## Point defects in crystals that contain nitrogen and their maximum gap near the Fermi level and defect formation energy

The table below lists the maximum gap near the Fermi level and defect formation energy of 17 point defects in crystals that contain nitrogen, calculated with PBEsol in ABINIT.

```
crystal	crystal structure	defect	max. gap near the Fermi level (eV)	defect formation energy (eV)
Hf3Si3N8	R3	H interstitial, cell of 29 atoms	2.70	1.2
ScAlGaInN4	P2/m	Sc-on-In antisite, cell of 32 atoms	1.94	-4.6
Y2Sc3InN6	Cm	In-on-Y antisite (site 1 of 2), cell of 24 atoms	0.98	4.1
Sc3AlIn3N7	Cm	Sc vacancy (site 2 of 3), cell of 27 atoms	1.70	9.1
Si3Ge3N8	R3	H interstitial, cell of 29 atoms	2.99	2.4
Si5GeN8	Pm	N vacancy (site 1 of 8), cell of 27 atoms	1.50	5.4
GaAlN2	P-4m2	H interstitial, cell of 33 atoms	2.68	3.0
GaInN2	P3m1	N vacancy (next to 1 Ga and 3 In), cell of 35 atoms	1.16	1.5
Ge2SiN4	Cc	Ge-on-Si antisite, cell of 28 atoms	2.55	2.4
LiH2N	I-4	H interstitial, cell of 65 atoms	2.85	1.8
Al2Ga3InN6	P3m1	In-on-Ga antisite (site 2 of 3), cell of 36 atoms	1.16	1.4
AlN	wurtzite	Li interstitial, cell of 37 atoms	4.03	3.9
Sc5Al3N8	P-6m2	Al-on-Sc antisite (site 3 of 3), cell of 48 atoms	1.33	0.8
Al2GaN3	P3m1	Ga-on-Al antisite (site 1 of 2), cell of 24 atoms	2.87	1.8
Sn3N4	P31c	N vacancy (site 4 of 4), cell of 27 atoms	0.73	1.5
AlGa2BN4	Pm	Al-on-Ga antisite (site 2 of 2), cell of 32 atoms	2.58	-1.7
SiGe3Sn2N8	C2/m	N vacancy (next to 1 Ge, 1 Si and 2 Sn), cell of 27 atoms	0.33	1.9
```

Between defect formation energy and maximum gap near the Fermi level, the table shows no evident trend. Split by whether they contain gallium, the crystals give mean values of defect formation energy of 0.2 eV for the 6 that do and 3.1 eV for those that do not. For defect formation energy, the extremes are the Sc vacancy in Sc3AlIn3N7 with 9.1 eV and the Sc-on-In antisite in ScAlGaInN4 with -4.6 eV. Each defect is neutral, and its energy is given for atoms exchanged with the pure elements.